# Crystals of space group Imm2, calculated refractive index at 589 nm and lattice parameter b

Below are the calculated refractive index at 589 nm and lattice parameter b of 7 crystals of space group Imm2. All values were obtained with r2SCAN in VASP.

```
crystal      refractive index at 589 nm  b (Å)
In4Cu4SeS7                        2.908   7.91
In4Cu4Se5S3                       2.905   8.11
In4Cu4Se7S                        2.888   8.20
AlGaTeS2                          2.684   7.13
Be8S7O                            2.299   8.29
Au3Sn                             1.998   9.11
Ag3Sn                             1.806   9.53
```

Crystals with a higher refractive index at 589 nm tend to have a smaller lattice parameter b. The tendency does not hold for In4Cu4Se5S3 and AlGaTeS2. The refractive index at 589 nm of In4Cu4Se5S3 is higher, 2.905 against 2.684, but its lattice parameter b, 8.11 Å, is larger than that of AlGaTeS2, 7.13 Å. The 3 crystals that contain indium have a mean refractive index at 589 nm of 2.900, the others one of 2.197. These calculations do not establish whether all of the crystals can be made. Some of them exist only on paper.